Maximum atomic spin moment and maximum gap near the Fermi level across point defects in crystals that contain oxygen

For 16 point defects in crystals that contain oxygen we now have maximum atomic spin moment and maximum gap near the Fermi level, calculated at the r2SCAN level in the unnamed code. They are all in the table.

| crystal | crystal structure | defect | max. spin moment of an atom (μB) | max. gap near the Fermi level (eV) |
|---|---|---|---|---|
| Mg2Al3GaO8 | Cm | Al vacancy (4-fold site), cell of 55 atoms | 0.60 | 4.69 |
| LuScB2O6 | R-3 | Lu vacancy, cell of 39 atoms | 0.23 | 4.46 |
| BaMoO4 | I4_1/a | Na-doped, cell of 24 atoms | 0.11 | 4.33 |
| Y2O3 | Ia-3 | Ce-doped, cell of 40 atoms | 0.92 | 3.79 |
| CaCdC2O6 | R-3 | Ag-doped, cell of 40 atoms | 0.40 | 3.50 |
| LiNbO3 | R3c | Gd-doped, cell of 40 atoms | 6.69 | 3.48 |
| LaNbO4 | I4_1/a | 10% Ce | 0.94 | 3.40 |
| Al2O3 | C2/m | Ge-doped, cell of 60 atoms | 0.17 | 3.24 |
| SrSnO3 | Pnma | Al-doped, cell of 40 atoms | 0.15 | 2.67 |
| La3NbO7 | Cmcm | Nb vacancy, cell of 43 atoms | 0.86 | 2.38 |
| La2O3 | P-3m1 | V-doped, cell of 45 atoms | 1.44 | 2.35 |
| BiFeO3 | R3c | Be-doped, cell of 40 atoms | 3.73 | 1.50 |
| MgZn2O3 | P3m1 | Ag-doped, cell of 48 atoms | 0.27 | 1.26 |
| Ba2NbGaO6 | P4/mmm | Ba vacancy, cell of 29 atoms | 0.34 | 1.07 |
| Na2BiSbO4 | C2 | N-doped, cell of 32 atoms | 0.31 | 0.74 |
| GdBi2ClO4 | P4/mmm | 25% Sn, −3% biaxial strain in the (001) plane | 6.87 | 0.25 |

In this table, maximum atomic spin moment and maximum gap near the Fermi level don't show any clear relation.